**Sheets that contain tin: effective electron mass and mean nearest-neighbour distance**

The table below gives the effective electron mass and mean nearest-neighbour distance of 18 sheets that contain tin, calculated with rev-vdW-DF2 in VASP 6.6.1.

| crystal | form | electron mass (mₑ) | mean nearest-neighbour distance (Å) |
|---|---|---|---|
| V2Sn3O8 | single layer | 1.40 | 1.824 |
| HfSnO3 | 2 layers | 0.99 | 2.102 |
| SnO2 | 5 layers | 0.27 | 2.116 |
| ZnSnS2 | single layer | 0.56 | 2.439 |
| GeSnS2 | 3 layers | 0.64 | 2.507 |
| Hf2SnS6 | 2 layers | 0.47 | 2.527 |
| Ge5Sn3Se5S3 | single layer | 0.23 | 2.559 |
| GeSn2Se3S3 | single layer | 0.34 | 2.564 |
| PtSnSe4 | single layer | 0.44 | 2.584 |
| Ge2Sn2Se3S | single layer | 0.21 | 2.592 |
| Sn2SeS | 3 layers | 0.17 | 2.684 |
| ZnSnTe2 | single layer | 0.33 | 2.730 |
| SnSe | 2 layers | 0.14 | 2.746 |
| Sn4TeSe2S | 2 layers | 0.17 | 2.761 |
| Sn2TeSe | single layer | 0.09 | 2.821 |
| SnPbTe2 | single layer | 0.10 | 2.973 |
| GeSnBi4Te8 | 2 layers | 0.10 | 3.062 |
| SnBiSbTe4 | single layer | 0.10 | 3.089 |

In most cases, a crystal whose effective electron mass is larger has a smaller mean nearest-neighbour distance. Compare Hf2SnS6 with SnO2: the effective electron mass is 0.47 mₑ for Hf2SnS6 and 0.27 mₑ for SnO2, so Hf2SnS6 has the larger effective electron mass. Its mean nearest-neighbour distance, however, is larger, 2.527 Å against 2.116 Å. PtSnSe4 and Ge5Sn3Se5S3 also run against the tendency: PtSnSe4 has the larger effective electron mass (0.44 mₑ against 0.23 mₑ), yet its mean nearest-neighbour distance is larger (2.584 Å against 2.559 Å). The mean nearest-neighbour distance ranges from 1.824 Å for V2Sn3O8 to 3.089 Å for SnBiSbTe4.